Using MACE at the MACE-MPA-0 level, we have calculated the Poisson's ratio and elastic constant C11 of 7 crystals of two elements, and the table below sets them side by side.

```json
[
  {"crystal": "CrIr", "structure": "P4/mmm", "Poisson's ratio": 0.21, "C11 (GPa)": 484},
  {"crystal": "LaB6", "structure": "Pm-3m", "Poisson's ratio": 0.28, "C11 (GPa)": 418},
  {"crystal": "Al2Ir", "structure": "P-62m", "Poisson's ratio": 0.31, "C11 (GPa)": 334},
  {"crystal": "Fe3Co2", "structure": "I4/mmm", "Poisson's ratio": 0.29, "C11 (GPa)": 313},
  {"crystal": "CoCu", "structure": "P-3m1", "Poisson's ratio": 0.32, "C11 (GPa)": 261},
  {"crystal": "Zn3Au", "structure": "P-6m2", "Poisson's ratio": 0.37, "C11 (GPa)": 90},
  {"crystal": "Ga2Ge", "structure": "I4/mcm", "Poisson's ratio": 0.44, "C11 (GPa)": 61}
]
```

The Poisson's ratio ranges from 0.21 for CrIr up to 0.44 for Ga2Ge. On the whole, crystals with a higher Poisson's ratio tend to have a lower elastic constant C11, although the trend is not without exceptions. The tendency does not hold for Al2Ir and Fe3Co2. With a higher Poisson's ratio (0.31 against 0.29), Al2Ir still has a higher elastic constant C11 (334 GPa against 313 GPa).